Calculated effective hole mass and density of crystals that contain mercury

This brief covers 8 crystals that contain mercury. Their effective hole mass and density, as listed in the table, were calculated with HSE06+D3 in VASP 6.6.1.

\begin{tabular}{lrr}
\hline
crystal & hole mass (mₑ) & density (g/cm³) \\
\hline
HgSe (Pnma) & 0.650 & 8.071 \\
HgI (I4/mmm) & 0.664 & 7.306 \\
HgS (Pnma) & 0.782 & 7.396 \\
HgS (P3\_221) & 1.198 & 7.599 \\
HgO (Pnma) & 1.237 & 10.443 \\
HgCl (I4/mmm) & 1.318 & 6.808 \\
HgBr (I4/mmm) & 1.322 & 7.301 \\
HgF (I4/mmm) & 2.726 & 9.485 \\
\hline
\end{tabular}

The density ranges from 6.808 g/cm³ for HgCl to 10.443 g/cm³ for HgO. Comparing density with effective hole mass across the table reveals no clear trend.